### Net spin moment per atom and density of states near the Fermi level of films with (110) faces

We calculated the net spin moment per atom and density of states near the Fermi level of 11 films with (110) faces with r2SCAN, running the calculations in the unnamed code. The table gathers the results.

```
crystal	crystal structure	film	net moment per atom (μB)	DOS within 0.2 eV of the Fermi level (states/eV per atom)
VO2(110)	P4_2/mnm	12.8 Å	0.333	0.291
MnRhP4(110)	P2/m	9.7 Å	0.317	0.311
AlCoNiIr(110)	–	8 Å, Ni at the surface	0.628	0.719
MnRhSb(110)	half-Heusler	10.6 Å	1.327	0.549
Al6Ni5Cu4Ru5(110)	–	10 Å, Cu at the surface	0.169	0.510
Al2Fe3Co5(110)	–	10 Å, Al at the surface	1.618	0.251
MnAl2Ni(110)	P4/mmm	5.9 Å	0.927	0.432
Al5Co4Pt(110)	P4/mmm	7.9 Å	0.311	0.401
FeCo(110)	CsCl type	10.0 Å	2.368	0.415
FeRu2Pb(110)	Heusler	6.6 Å	1.331	0.738
Mn5Al3Co10Sn2(110)	–	10 Å, Sn at the surface	1.231	0.519
```

Plotting net spin moment per atom against density of states near the Fermi level for these crystals would give no clear trend. The 3 crystals that contain iron have a mean net spin moment per atom of 1.772 μB. For the others the mean is 0.655 μB.

Of all the crystals listed, FeCo(110) has the largest net spin moment per atom and Al6Ni5Cu4Ru5(110) the smallest net spin moment per atom, with 2.368 μB and 0.169 μB. Compare Al6Ni5Cu4Ru5(110) and Mn5Al3Co10Sn2(110). Their density of states near the Fermi level is almost identical (0.510 states/eV per atom and 0.519 states/eV per atom), while their net spin moment per atom differs clearly (0.169 μB and 1.231 μB).